**Density of states near the Fermi level and density of crystals of three elements**

Table entries give the density of states near the Fermi level and density for 10 crystals of three elements. These values come from PBEsol calculations carried out in GPAW 26.7.0. Unlike the other columns, the mean atomic mass comes from the formula alone.

\begin{tabular}{lrrr}
\hline
crystal & DOS within 0.2 eV of the Fermi level (states/eV per atom) & density (g/cm³) & mean atomic mass (u) \\
\hline
CrSnF6 (R-3) & 0.3 & 3.940 & 35.6 \\
CdCoB2 (Amm2) & 0.5 & 7.528 & 48.2 \\
W2MoSi6 (Fmmm) & 0.1 & 8.715 & 70.2 \\
ZrHfN2 (P-3m1) & 0.4 & 10.247 & 74.4 \\
LiLaAg2 (P4/mmm) & 0.6 & 6.719 & 90.4 \\
HfWC2 (R-3m) & 0.3 & 14.431 & 96.6 \\
Ag3RhSn4 (P2/m) & 0.4 & 8.776 & 112.7 \\
Pt2W3Si4 (C2/m) & 0.5 & 13.607 & 117.1 \\
Zn3Pt3Sn2 (Pmm2) & 0.4 & 12.557 & 127.3 \\
Ag3Hg3Sn2 (Pmm2) & 0.3 & 11.434 & 145.3 \\
\hline
\end{tabular}

The density ranges from 3.940 g/cm³ for CrSnF6 to 14.431 g/cm³ for HfWC2. A higher mean atomic mass usually goes together with a higher density in this table. Ag3Hg3Sn2 and HfWC2 run against this tendency. Ag3Hg3Sn2 has the higher mean atomic mass (145.3 u against 96.6 u), yet its density is lower (11.434 g/cm³ against 14.431 g/cm³). The density of Ag3Hg3Sn2 is lower than that of HfWC2 despite its heavier atoms. The explanation lies in the volume per atom. For Ag3Hg3Sn2 it is 21.1 Å³, and for HfWC2 it is 11.1 Å³. Density is the mean atomic mass divided by this volume, so the larger volume of Ag3Hg3Sn2 accounts for the difference. A mean density of 12.251 g/cm³ is found for the 3 crystals that contain tungsten. The rest of the table gives a mean of 8.743 g/cm³.